# Change in volume per atom and distance to the site's neighbours of point defects in crystals that contain gallium

The table lists the change in volume per atom and distance to the site's neighbours of 13 point defects in crystals that contain gallium, calculated with PBE+D3(BJ) in the unnamed plane-wave code.

| crystal | crystal structure | defect | change in volume (%) | mean distance to neighbours (Å) |
|---|---|---|---|---|
| Ga3TlGe4Te4 | Cm | Pb-doped, cell of 24 atoms | 2.45 | 2.90 |
| GaInS2 | P-6m2 | 6.25% Br | 2.29 | 2.86 |
| Ga2In2Se3S | P3m1 | 12.5% Pb | 1.88 | 2.73 |
| Ga3InTeSe3 | P3m1 | 8.33% Bi | 1.47 | 2.69 |
| Ga3InSe3S | P3m1 | 16.7% Cd | 0.70 | 2.61 |
| Al3Ga5Se8 | P3m1 | 8.33% Cd | 0.09 | 2.61 |
| GaS | R-3m | Cl-doped, +2.4% biaxial strain in the (0001) plane, cell of 64 atoms | -0.19 | 2.56 |
| Ga3InSe4 | P2_1/m | Hg-doped, cell of 32 atoms | -0.89 | 2.64 |
| Ga4Te3Se | P-3m1 | Sb-doped, cell of 48 atoms | -0.92 | 2.61 |
| Ga3InTe2Se2 | P3m1 | Si-doped, cell of 32 atoms | -1.29 | 2.40 |
| GaIn3TeSe3 | P3m1 | S-doped, cell of 32 atoms | -1.54 | 2.53 |
| GaIn3Se3S | P3m1 | N-doped, −3% biaxial strain in the (0001) plane, cell of 32 atoms | -2.36 | 2.13 |
| Ga2TeSe | R3m | 25% As, −0.5% biaxial strain in the (0001) plane | -3.07 | 2.45 |

At 2.90 Å, the distance to the site's neighbours of Pb-doped Ga3TlGe4Te4 is the largest in the table. That of N-doped GaIn3Se3S, at 2.13 Å, is the smallest. As a rule, the change in volume per atom is larger where the distance to the site's neighbours is larger, with some exceptions. One exception is Hg-doped Ga3InSe4. It has a larger distance to the site's neighbours than Ga3InSe3S with 16.7% Cd, 2.64 Å against 2.61 Å, but a smaller change in volume per atom, -0.89 % against 0.70 %. Sb-doped Ga4Te3Se and Cl-doped GaS form a further exception: Sb-doped Ga4Te3Se has the larger distance to the site's neighbours (2.61 Å against 2.56 Å), yet its change in volume per atom is smaller than that of Cl-doped GaS (-0.92 % against -0.19 %). For the 10 crystals that contain selenium, the mean distance to the site's neighbours comes to 2.54 Å. For the others it comes to 2.77 Å.